**Table of Fermi velocity, density of states near the Fermi level and net spin moment per atom: crystals that contain nickel**

Calculations with PBEsol in GPAW 26.7.0 give the Fermi velocity, density of states near the Fermi level and net spin moment per atom of the 9 crystals that contain nickel collected in the table.

```
crystal   structure  mean Fermi velocity (×10⁵ m/s)  DOS within 0.2 eV of the Fermi level (states/eV per atom)  net moment per atom (μB)
FeCoNiPd       P2/m                             3.2                                                       0.92                      1.37
Fe2NiPd        P3m1                             3.0                                                       0.96                      1.56
CoNi2Cu       I-4m2                             2.6                                                       1.07                      0.70
CoNi2Cu       F-43m                             1.9                                                       1.08                      0.65
AlCoNiCu      I-4m2                             1.8                                                       1.21                      0.24
Fe3Ni         Fm-3m                             2.1                                                       1.21                      2.11
MnNi3        P4/mmm                             1.9                                                       1.24                      0.73
AlCo2Ni        C2/m                             2.1                                                       1.29                      0.68
Co2NiSn       F-43m                             1.8                                                       1.58                      0.67
```

No crystal in the table exceeds Fe3Ni in net spin moment per atom, which reaches 2.11 μB there, and none falls below AlCoNiCu, at 0.24 μB. By and large, net spin moment per atom and Fermi velocity rise together in this table, with a larger net spin moment per atom usually meaning a higher Fermi velocity. Not every pair fits, however. For Fe3Ni and FeCoNiPd the net spin moment per atom is 2.11 μB and 1.37 μB, and the Fermi velocity is 2.1 ×10⁵ m/s and 3.2 ×10⁵ m/s, so the larger net spin moment per atom here goes with the lower Fermi velocity. The mean net spin moment per atom is 1.68 μB for the 3 crystals that contain iron and 0.61 μB for the rest of the table.